Computed defect formation energy, maximum shift of a host atom, outward shift of the neighbours and maximum atomic spin moment of point defects in crystals that contain sulfur

The table lists defect formation energy, maximum shift of a host atom, outward shift of the neighbours and maximum atomic spin moment for 7 point defects in crystals that contain sulfur, calculated at the rev-vdW-DF2 level with VASP.

```json
[
  {"crystal": "NiPS3", "crystal structure": "C2/m", "defect": "P vacancy, cell of 29 atoms", "defect formation energy (eV)": 0.7, "max. shift of a host atom (Å)": 1.06, "mean outward shift of neighbours (Å)": -0.399, "max. spin moment of an atom (μB)": 0.78},
  {"crystal": "MnPS3", "crystal structure": "C2/m", "defect": "S vacancy (site 1 of 2), cell of 29 atoms", "defect formation energy (eV)": 1.2, "max. shift of a host atom (Å)": 0.30, "mean outward shift of neighbours (Å)": -0.270, "max. spin moment of an atom (μB)": 4.14},
  {"crystal": "MoSeS", "crystal structure": "P-6m2", "defect": "Mo-on-Se antisite, cell of 24 atoms", "defect formation energy (eV)": 4.7, "max. shift of a host atom (Å)": 0.07, "mean outward shift of neighbours (Å)": -0.065, "max. spin moment of an atom (μB)": 1.48},
  {"crystal": "VMoSe2S2", "crystal structure": "P-6m2", "defect": "V-on-Mo antisite, cell of 24 atoms", "defect formation energy (eV)": 0.1, "max. shift of a host atom (Å)": 0.05, "mean outward shift of neighbours (Å)": -0.049, "max. spin moment of an atom (μB)": 0.65},
  {"crystal": "CoSO", "crystal structure": "P3m1", "defect": "S vacancy, cell of 26 atoms", "defect formation energy (eV)": 0.8, "max. shift of a host atom (Å)": 0.14, "mean outward shift of neighbours (Å)": 0.120, "max. spin moment of an atom (μB)": 0.54},
  {"crystal": "VMoS4", "crystal structure": "P-6m2", "defect": "S vacancy (next to 3 V), cell of 23 atoms", "defect formation energy (eV)": 1.9, "max. shift of a host atom (Å)": 0.55, "mean outward shift of neighbours (Å)": 0.199, "max. spin moment of an atom (μB)": 0.00},
  {"crystal": "Hf3TiS8", "crystal structure": "P2/m", "defect": "S vacancy (site 2 of 3), cell of 23 atoms", "defect formation energy (eV)": 3.0, "max. shift of a host atom (Å)": 0.37, "mean outward shift of neighbours (Å)": 0.349, "max. spin moment of an atom (μB)": 0.64}
]
```

Extremes of maximum atomic spin moment: the S vacancy in MnPS3 at 4.14 μB and the S vacancy in VMoS4 at 0.00 μB. Crystals with a larger outward shift of the neighbours mostly have a smaller maximum atomic spin moment. The S vacancy in MnPS3 and the P vacancy in NiPS3 run against this trend. The outward shift of the neighbours of the S vacancy in MnPS3 is larger (-0.270 Å against -0.399 Å), but its maximum atomic spin moment is larger (4.14 μB against 0.78 μB). Defect energies are for neutral defects, with atoms exchanged with the pure elements.